Crystals of space group R-3c that contain carbon, with calculated lattice parameter a, band gap and density

Listed below are 10 crystals of space group R-3c that contain carbon. For each, the lattice parameter a, band gap and density were calculated with PBEsol, using the unnamed plane-wave code.

| crystal | a (Å) | band gap (eV) | density (g/cm³) |
|---|---|---|---|
| In2C3N6 | 6.0978 | 2.2 | 3.738 |
| Ga2C3N6 | 5.5960 | 1.8 | 3.421 |
| FeCO3 | 4.6737 | 0.0 | 4.098 |
| Pd3C | 5.0180 | 0.0 | 10.737 |
| Zr3C2 | 5.7017 | 0.0 | 6.564 |
| NiCO3 | 4.5724 | 0.9 | 4.510 |
| Fe3C | 4.5510 | 0.0 | 7.796 |
| Ni3C | 4.5304 | 0.0 | 8.236 |
| MnCO3 | 4.7559 | 1.6 | 3.783 |
| CaCO3 | 4.9938 | 5.0 | 2.735 |

The density and the band gap tend to move in opposite directions. Where the density is higher, the band gap is mostly smaller. In2C3N6 and Ga2C3N6 form an exception. The density of In2C3N6 is 3.738 g/cm³, against 3.421 g/cm³ for Ga2C3N6. The band gap of In2C3N6 is 2.2 eV, which is larger than the 1.8 eV of Ga2C3N6.